Band gap, elastic constant C11 and volume per atom of crystals that contain selenium

The table below lists band gap, elastic constant C11 and volume per atom for 11 crystals that contain selenium, calculated with PBEsol in Quantum ESPRESSO 7.5.

| crystal | structure | band gap (eV) | C11 (GPa) | volume per atom (Å³) |
|---|---|---|---|---|
| NaGaSe2 | I-42d | 1.7 | 64 | 26.030 |
| AlCd2AgSe4 | I-42m | 0.7 | 72 | 26.018 |
| NbCu3Te3Se | R3m | 0.8 | 77 | 24.351 |
| ZnCdSe2 | P3m1 | 0.6 | 79 | 25.200 |
| GaHgSbSe | R3m | 0.0 | 83 | 28.590 |
| Cd3SeS2 | I-4m2 | 0.7 | 87 | 25.928 |
| MgPbSe2 | R-3m | 0.6 | 94 | 24.305 |
| Mg2TeSe | R-3m | 0.5 | 106 | 22.909 |
| MgZnSe2 | R-3m | 0.3 | 124 | 19.300 |
| Al3CuP2Se2 | P-4m2 | 0.9 | 139 | 20.834 |
| RuSe2 | Pa-3 | 0.2 | 349 | 17.235 |

Volume per atom generally runs against elastic constant C11: crystals whose elastic constant C11 is higher mostly have a smaller volume per atom. GaHgSbSe and AlCd2AgSe4 do not fit this pattern. Elastic constant C11 is higher for GaHgSbSe (83 GPa against 72 GPa), while its volume per atom is larger (28.590 Å³ against 26.018 Å³). The same deviation appears for Cd3SeS2 and NbCu3Te3Se. With 87 GPa against 77 GPa, the elastic constant C11 of Cd3SeS2 is higher. Its volume per atom, 25.928 Å³, is nevertheless larger than that of NbCu3Te3Se, 24.351 Å³. At the top of the elastic constant C11 range is RuSe2 with 349 GPa. At the bottom is NaGaSe2 with 64 GPa.